The following table gives outward shift of the neighbours and maximum shift of a host atom for 8 point defects in crystals that contain zirconium. Each value is a calculated one. The method is PET-OMat-S, and the program is UPET.

| crystal | crystal structure | defect | mean outward shift of neighbours (Å) | max. shift of a host atom (Å) |
|---|---|---|---|---|
| Zr2HfS6 | P-3m1 | Zr-on-Hf antisite, cell of 36 atoms | 0.01 | 0.03 |
| ZrHfCN | P3m1 | Zr vacancy, cell of 35 atoms | 0.13 | 0.15 |
| Zr3NbN4 | I4/mmm | Zr vacancy (site 2 of 3), cell of 31 atoms | 0.04 | 0.12 |
| Zr3TiN2 | Amm2 | Zr vacancy (site 1 of 2), cell of 23 atoms | 0.12 | 0.18 |
| ZrHfC2 | P4/nmm | Zr-on-Hf antisite, cell of 32 atoms | 0.01 | 0.02 |
| ZrTiSi4 | F222 | Si vacancy (next to 9 Si, 2 Ti and 3 Zr), cell of 35 atoms | −0.01 | 0.07 |
| Zr8C3N5 | Cm | C vacancy (site 3 of 3), cell of 31 atoms | 0.08 | 0.11 |
| Zr2TiTe6 | – | Ti-on-Zr antisite, sheet, cell of 27 atoms | −0.10 | 0.11 |

In most cases, a larger maximum shift of a host atom comes with a larger outward shift of the neighbours. The Ti-on-Zr antisite in Zr2TiTe6 and the Zr-on-Hf antisite in Zr2HfS6 go against this trend. The Ti-on-Zr antisite in Zr2TiTe6 has the larger maximum shift of a host atom of the two, 0.11 Å against 0.03 Å. Yet its outward shift of the neighbours is smaller: −0.10 Å against 0.01 Å. A mean outward shift of the neighbours of 0.09 Å holds for the 4 crystals that contain nitrogen. The other crystals have a mean outward shift of the neighbours of −0.02 Å.